## Computed shear modulus, transverse speed of sound and longitudinal speed of sound across crystals of three elements

This section collects shear modulus, transverse speed of sound and longitudinal speed of sound for 9 crystals of three elements. The values are results of SevenNet-0 calculations carried out with SevenNet.

```
crystal,structure,shear modulus (GPa),transverse speed of sound (km/s),longitudinal speed of sound (km/s)
GdGa3O6,C2/m,52.85,2.98,5.7
Pb4SeS3,Pmmm,20.24,1.64,3.2
Ti2CuRu,P4/mmm,30.04,2.02,5.4
In2SbP,P3m1,11.22,1.49,3.2
HfWO4,Pc,40.11,2.00,4.5
HfSnO4,Cmmm,85.13,3.28,6.1
ZrVSi4,P2/c,42.66,2.99,6.6
MgTa2O6,Cmmm,80.48,3.27,6.1
Au2PdPt,P2/m,26.54,1.24,3.4
```

When the crystals are compared pairwise, the one with the higher longitudinal speed of sound mostly has the higher transverse speed of sound too. Against this trend, ZrVSi4 has a higher longitudinal speed of sound than HfSnO4 (6.6 km/s versus 6.1 km/s), and still the transverse speed of sound of ZrVSi4 is lower: 2.99 km/s against 3.28 km/s.